### Calculated outward shift of the neighbours, maximum gap near the Fermi level, defect formation energy and maximum shift of a host atom of point defects in crystals that contain oxygen

This table contains 12 point defects in crystals that contain oxygen and their outward shift of the neighbours, maximum gap near the Fermi level, defect formation energy and maximum shift of a host atom, each calculated with PBEsol in the unnamed code.

```
crystal,crystal structure,defect,mean outward shift of neighbours (Å),max. gap near the Fermi level (eV),defect formation energy (eV),max. shift of a host atom (Å)
ScInSi2O7,C2,"Si vacancy, cell of 32 atoms",0.4,2.8,15.492,1.29
Ti3GeO8,C2/m,"Ge vacancy, cell of 47 atoms",0.2,1.9,10.215,0.24
MgGaInO4,R3m,"Mg vacancy, cell of 27 atoms",0.1,1.7,9.180,0.16
MgTa2O6,Pmn2_1,"Mg vacancy, cell of 35 atoms",0.1,3.1,8.108,0.20
MgZnO2,P3m1,"O vacancy (site 5 of 6), cell of 47 atoms",0.0,0.7,5.269,0.12
Al2O3,R-3c,"Al vacancy, cell of 39 atoms",0.2,5.7,4.469,0.21
Li5TaO5,C2/m,"Ta-on-Li antisite (site 2 of 3), cell of 33 atoms",0.0,2.5,4.125,0.26
AlIn2Cu3O6,C2/m,"O vacancy (next to 2 Al, 1 Cu and 1 In), cell of 35 atoms",-0.1,1.2,4.066,0.68
GeSnO4,P2/c,"O vacancy (next to 1 Ge and 2 Sn), cell of 23 atoms",0.0,1.3,4.055,0.23
BeO,P4_2/mnm,"O vacancy, cell of 31 atoms",0.0,4.5,1.780,0.06
SiO2,Ima2,"O vacancy (site 3 of 3), cell of 35 atoms",-0.3,5.3,1.085,0.34
ZrTi2Pb3O9,Cm,"Zr-on-Pb antisite (5-fold site), cell of 30 atoms",-0.2,2.3,-2.265,0.63
```

Within this set, the outward shift of the neighbours does not follow the maximum gap near the Fermi level in any clear way. At 5.7 eV, the maximum gap near the Fermi level of the Al vacancy in Al2O3 is the largest in the set. That of the O vacancy in MgZnO2, 0.7 eV, is the smallest.